### The maximum shift of a host atom, outward shift of the neighbours, density of states near the Fermi level and defect formation energy of point defects in crystals that contain selenium

Here we collect 8 point defects in crystals that contain selenium and list their maximum shift of a host atom, outward shift of the neighbours, density of states near the Fermi level and defect formation energy. All values were calculated with rVV10, using the unnamed plane-wave code.

```
crystal     crystal structure                                            defect  max. shift of a host atom (Å)  mean outward shift of neighbours (Å)  DOS within 0.4 eV of the Fermi level (states/eV per atom)  defect formation energy (eV)
PdSe2                    Pa-3               Se-on-Pd antisite, cell of 24 atoms                            0.2                                  0.15                                                        0.6                           1.1
ZrMoSe4                 P-6m2               Zr-on-Mo antisite, cell of 24 atoms                            0.1                                  0.08                                                        0.5                          -1.5
W2Mo2Te7Se                 Pm        Te vacancy (site 5 of 7), cell of 23 atoms                            0.1                                 -0.05                                                        0.4                           2.5
MoSnSe2S2                P3m1  S-on-Mo antisite (site 1 of 2), cell of 36 atoms                            0.4                                  0.20                                                        0.4                           3.9
PtMo3Se8                 Pmm2        Mo vacancy (site 2 of 3), cell of 23 atoms                            0.6                                 -0.22                                                        0.3                           2.0
NbWSe4                  P-6m2                      Nb vacancy, cell of 23 atoms                            0.1                                  0.02                                                        0.3                           3.7
NbW3Se8                  Pmm2        Se vacancy (site 1 of 4), cell of 23 atoms                            0.3                                 -0.20                                                        0.2                           2.6
Hf4TiSe10               P-3m1                      Ti vacancy, cell of 59 atoms                            0.7                                  0.06                                                        0.1                           4.3
```

Compare density of states near the Fermi level and defect formation energy and you find that the higher the density of states near the Fermi level, the lower the defect formation energy, in most but not all cases. The S-on-Mo antisite in MoSnSe2S2 and the Mo vacancy in PtMo3Se8 run against this: the S-on-Mo antisite in MoSnSe2S2 has the higher density of states near the Fermi level (0.4 states/eV per atom against 0.3 states/eV per atom), yet its defect formation energy is higher (3.9 eV against 2.0 eV). Each defect is taken as neutral, and any atom added or removed is exchanged with the pure element.